## Table of Debye temperature, elastic constant C11, Poisson's ratio and elastic constant C12 for crystals of space group P4/m

The following table holds the Debye temperature, elastic constant C11, Poisson's ratio and elastic constant C12 of 9 crystals of space group P4/m. Each value was obtained from a PET-OMat-S calculation in UPET 0.3.1.

| crystal | elastic Debye temperature (K) | C11 (GPa) | Poisson's ratio | C12 (GPa) |
|---|---|---|---|---|
| Al5Rh4Ru | 524.00 | 346 | 0.2543 | 120 |
| Al5CoRh4 | 490.82 | 307 | 0.2850 | 113 |
| Al5Rh4Ir | 449.79 | 318 | 0.2931 | 124 |
| HfTi5Ge4 | 448.45 | 261 | 0.2239 | 60 |
| Al5PtRh4 | 410.82 | 296 | 0.3169 | 105 |
| HfTi5Ga4 | 397.16 | 214 | 0.2642 | 54 |
| Fe5Co4Pd | 356.46 | 260 | 0.3653 | 106 |
| Al5NiRh4 | 335.08 | 271 | 0.3918 | 130 |
| HfTi5Sn4 | 332.46 | 173 | 0.2745 | 81 |

The elastic constant C12 is highest for Al5NiRh4 (130 GPa). It is lowest for HfTi5Ga4 (54 GPa). On the whole, the crystals with the higher elastic constant C11 are also those with the higher elastic constant C12. Compare Al5Rh4Ru with Al5NiRh4. The elastic constant C11 is 346 GPa for Al5Rh4Ru and 271 GPa for Al5NiRh4. The elastic constant C12, however, is 120 GPa for Al5Rh4Ru and 130 GPa for Al5NiRh4, so it is lower for Al5Rh4Ru. Of the crystals in the table, 3 contain hafnium. Their elastic constant C12 averages 65 GPa, against 116 GPa for the others.